The table below gives the mean nearest-neighbour distance and band gap of 8 films with (111) faces, calculated with PBEsol in CP2K 2026.2.

```
crystal        crystal structure                     film  mean nearest-neighbour distance (Å)  band gap (eV)
Rh2Ru3(111)                    –  11 Å, Rh at the surface                                2.645          0.000
Ru(111)                      fcc                   19.6 Å                                2.633          0.000
Rb2PdCl6(111)              Fm-3m                   11.4 Å                                2.571          1.254
CaCl2(111)              fluorite                    3.8 Å                                2.923          4.906
BaCl2(111)              fluorite                    8.4 Å                                3.141          5.277
Ca2Si(111)          antifluorite                    4.1 Å                                3.080          0.782
SrF2(111)               fluorite                   13.3 Å                                2.487          6.516
Cu2Ru3(111)                    –  11 Å, Cu at the surface                                2.630          0.000
```

Knowing the mean nearest-neighbour distance of a crystal here tells you little about its band gap. The largest mean nearest-neighbour distance in the table belongs to BaCl2(111), at 3.141 Å, and the smallest to SrF2(111), at 2.487 Å.